# Table of distance to the site's neighbours and change in volume per atom for point defects in crystals that contain tungsten

Below are 14 point defects in crystals that contain tungsten with their distance to the site's neighbours and change in volume per atom, all computed with HSE06 using the unnamed plane-wave code.

| crystal | crystal structure | defect | mean distance to neighbours (Å) | change in volume (%) |
|---|---|---|---|---|
| WO3 | P4/nmm | 25% Ti | 1.904 | −0.26 |
| WSi4C5 | R3m | Ga-doped, cell of 40 atoms | 2.013 | 1.02 |
| W2C | P-31m | Mo-doped, cell of 27 atoms | 2.102 | −0.05 |
| Nb2WSi3C6 | P3m1 | Ge-doped, cell of 48 atoms | 2.195 | 3.19 |
| ZnWO4 | P2/c | Ag-doped, cell of 24 atoms | 2.239 | 4.49 |
| WB2 | P6_3/mmc | V-doped, cell of 48 atoms | 2.293 | −0.64 |
| BaWO4 | I4_1/a | 6.25% Se | 2.312 | 6.69 |
| CaWO4 | I4_1/a | Lu-doped, cell of 24 atoms | 2.345 | −3.06 |
| WN | WC type | Cl-doped, cell of 36 atoms | 2.367 | 3.12 |
| SrWO4 | I4_1/a | 25% Lu | 2.392 | −6.19 |
| WSi2 | I4/mmm | Ni-doped, cell of 27 atoms | 2.588 | −0.50 |
| Ir3W | P6_3/mmc | V-doped, cell of 24 atoms | 2.706 | −0.75 |
| W | bcc | 3.12% La | 2.796 | 1.60 |
| W2B | I4/mcm | Bi-doped, cell of 24 atoms | 2.851 | 2.39 |

The largest distance to the site's neighbours belongs to Bi-doped W2B, at 2.851 Å, and the smallest distance to the site's neighbours to WO3 with 25% Ti, at 1.904 Å. No pattern connecting change in volume per atom and distance to the site's neighbours emerges from this table. The 3 crystals that contain carbon have a mean distance to the site's neighbours of 2.103 Å, the others one of 2.436 Å.